Table: density of states near the Fermi level and net spin moment per atom of crystals of two elements

For 9 crystals of two elements, we calculated the density of states near the Fermi level and net spin moment per atom with SCAN, using VASP. The results are collected in the following table. For the geometry, we used structures that had already been relaxed with r2SCAN. Keep in mind that the mean atomic mass comes from the chemical formula, not from the calculations.

| crystal | DOS within 0.2 eV of the Fermi level (states/eV per atom) | mean atomic mass (u) | net moment per atom (μB) |
|---|---|---|---|
| ZrMn2 (cubic Laves) | 1.22 | 67 | 1.03 |
| CoNi3 (P6_3/mmc) | 1.20 | 59 | 1.02 |
| CoPd3 (P6_3/mmc) | 1.04 | 95 | 0.79 |
| Ni3Pt (Cu3Au type) | 1.18 | 93 | 0.73 |
| CoGe (P2_13) | 0.23 | 66 | 0.51 |
| CoCu3 (P6_3/mmc) | 0.97 | 62 | 0.42 |
| V3Cu (Pm-3n) | 1.14 | 54 | 0.36 |
| AlCo (P2_13) | 0.76 | 43 | 0.23 |
| Ti3Cu4 (I4/mmm) | 0.38 | 57 | 0.06 |

- ZrMn2 has the largest net spin moment per atom of all entries (1.03 μB), while Ti3Cu4 has the smallest (0.06 μB).
- On the whole, a larger net spin moment per atom tends to come with a higher density of states near the Fermi level.
- An exception: CoGe has a net spin moment per atom of 0.51 μB and V3Cu one of 0.36 μB, so the net spin moment per atom of CoGe is larger. Even so, the density of states near the Fermi level of CoGe (0.23 states/eV per atom) is lower than that of V3Cu (1.14 states/eV per atom).
- The 3 crystals that contain copper have a mean net spin moment per atom of 0.28 μB, while the others average 0.72 μB.